This table covers 7 crystals of space group P-6m2. Their density of states near the Fermi level, lattice parameter a and density were calculated with RPBE using GPAW.

\begin{tabular}{lrrr}
\hline
crystal & DOS within 0.2 eV of the Fermi level (states/eV per atom) & a (Å) & density (g/cm³) \\
\hline
Al6CoAu & 0.57 & 4.3597 & 5.30 \\
Cu2SnBi & 0.42 & 4.3572 & 8.79 \\
Al6CoAg & 0.50 & 4.3563 & 4.14 \\
Al6CoPt & 0.39 & 4.2963 & 5.58 \\
Al6CoRh & 0.21 & 4.2550 & 4.43 \\
Cu2AgSn & 0.45 & 4.2231 & 7.66 \\
Ti4GaBiC2 & 0.49 & 3.2077 & 6.71 \\
\hline
\end{tabular}

- Between Al6CoAg, at 4.14 g/cm³, and Cu2SnBi, at 8.79 g/cm³, lie all other densities of the table.
- Sorting the table by density does not bring the lattice parameters a into any clear order.
- Averaged over the 4 crystals that contain aluminium, the density is 4.86 g/cm³, against 7.72 g/cm³ for the rest.